**Computed band gap and electron affinity for a set of films that contain boron**

For 12 films that contain boron, the band gap and electron affinity were computed with LDA using VASP, and the results are collected in the following table. The crystal structures used here had previously been relaxed with PBE.

| crystal | crystal structure | film | band gap (eV) | electron affinity (eV) |
|---|---|---|---|---|
| LiBC(11-20) | P6_3/mmc | 5.5 Å | 0.765 | 3.680 |
| B2PN(11-20) | R3m | 7.3 Å | 0.148 | 5.113 |
| BN(110) | zinc blende | 12.8 Å | 2.386 | 4.600 |
| AlBAs2(110) | C2/m | 3.5 Å | 0.223 | 4.841 |
| B7As2P5(110) | – | 11 Å, As at the surface | 0.250 | 5.223 |
| AlBN2(11-20) | P3m1 | 8.6 Å | 2.677 | 2.753 |
| AlB2N3(100) | Imm2 | 8.2 Å | 2.341 | 3.615 |
| Ca3BN3(110) | P4/mmm | 5.1 Å | 0.873 | 2.369 |
| BP(10-10) | wurtzite | 5.5 Å | 0.893 | 4.765 |
| LiGeBO4(100) | I-4 | 11.4 Å | 3.314 | 4.208 |
| B7P5N2(110) | – | 11 Å, N at the surface | 0.317 | 4.924 |
| LaBO3(010) | P2_1/m | 10.3 Å | 3.669 | 3.039 |

The band gaps roughly run against the electron affinities, with the smaller band gaps found mostly among the crystals of larger electron affinity. This does not hold for LiGeBO4(100) compared with Ca3BN3(110). With a larger electron affinity, 4.208 eV versus 2.369 eV, LiGeBO4(100) nonetheless has a larger band gap, 3.314 eV versus 0.873 eV. Averaged over the 4 crystals that contain phosphorus, the electron affinity is 5.006 eV. For the remaining crystals the mean is 3.638 eV.